Calculated minimum direct gaps for crystals of space group Imm2

The table lists the minimum direct gaps of 8 crystals of space group Imm2, calculated with PBE+D2 in Quantum ESPRESSO. A relaxation with PBEsol provides the crystal structures used here. The formula alone fixes the mean atomic mass, so it is not a calculated result.

| crystal | minimum direct gap (eV) | mean atomic mass (u) |
|---|---|---|
| Al3AsP2 | 1.58 | 36.30 |
| NaNO2 | 2.65 | 17.25 |
| Si5Ge | 1.03 | 35.51 |
| Al4GaAs5 | 1.49 | 55.23 |
| SiGe | 0.42 | 50.36 |
| Al4GaP5 | 1.63 | 33.25 |
| In3AsP2 | 0.29 | 80.22 |
| Ga3AsP2 | 1.37 | 57.67 |

NaNO2 has the largest minimum direct gap in the table, 2.65 eV, and In3AsP2 the smallest, 0.29 eV. In most pairs of crystals, the one with the larger minimum direct gap has the lower mean atomic mass. Al4GaAs5 and Si5Ge go against this tendency: Al4GaAs5 has the larger minimum direct gap (1.49 eV against 1.03 eV), yet its mean atomic mass is higher (55.23 u against 35.51 u). Likewise, Ga3AsP2 shows a larger minimum direct gap than SiGe (1.37 eV versus 0.42 eV) and still has a mean atomic mass (57.67 u) that is higher than that of SiGe (50.36 u). Al3AsP2 1.58 eV, Ga3AsP2 1.37 eV, In3AsP2 0.29 eV: each step moves one element down its group, and each step lowers the minimum direct gap.